# Calculated bulk modulus, Poisson's ratio and volume per atom of crystals of space group P-43m

The table below lists the bulk modulus, Poisson's ratio and volume per atom of 9 crystals of space group P-43m. All values were calculated with SevenNet-l3i5 in SevenNet.

```
crystal      bulk modulus (GPa)  Poisson's ratio  volume per atom (Å³)
Mn8Ru4SiGe3               215.2            0.417                  12.7
Al3InN4                   169.6            0.267                  11.8
Si4Ge3C                    82.8            0.305                  18.7
MnCoS                     159.2            0.431                  13.0
V4Co4SiGe3                181.2            0.423                  14.0
Be3CdTe4                   44.1            0.288                  26.2
In4AsP3                    57.0            0.269                  27.2
AlB3P4                    186.9            0.302                  12.9
GaIn3N4                   137.6            0.320                  14.9
```

The bulk modulus and the volume per atom tend to move in opposite directions: where the bulk modulus is higher, the volume per atom is mostly smaller. The trend is not followed by AlB3P4 and Al3InN4. The bulk modulus of AlB3P4 is higher (186.9 GPa, against 169.6 GPa for Al3InN4), while the volume per atom of AlB3P4, at 12.9 Å³, is larger than the 11.8 Å³ of Al3InN4. The volume per atom runs from 11.8 Å³ for Al3InN4 up to 27.2 Å³ for In4AsP3.